The mean nearest-neighbour distance and Fermi velocity in the following table are calculated values. They were obtained with PBEsol in GPAW 26.7.0 for 7 crystals that contain nickel.

```
crystal            mean nearest-neighbour distance (Å)  mean Fermi velocity (×10⁵ m/s)
CoNiCuIr (P3m1)                                 2.4777                             2.8
Ni3Ir (Pmm2)                                    2.5083                             1.8
CoNi2Sn (Heusler)                               2.5371                             2.0
MgNiTe2 (P-4m2)                                 2.5424                             4.2
NiPt (CsCl type)                                2.5503                             3.0
HfGaNi2 (Heusler)                               2.6036                             3.6
NiCuTe2 (R-3m)                                  2.6226                             6.5
```

As a tendency, a crystal with a higher Fermi velocity also has a larger mean nearest-neighbour distance. One exception is CoNiCuIr, whose Fermi velocity of 2.8 ×10⁵ m/s is higher than the 1.8 ×10⁵ m/s of Ni3Ir, whilst its mean nearest-neighbour distance, 2.4777 Å, is smaller than 2.5083 Å.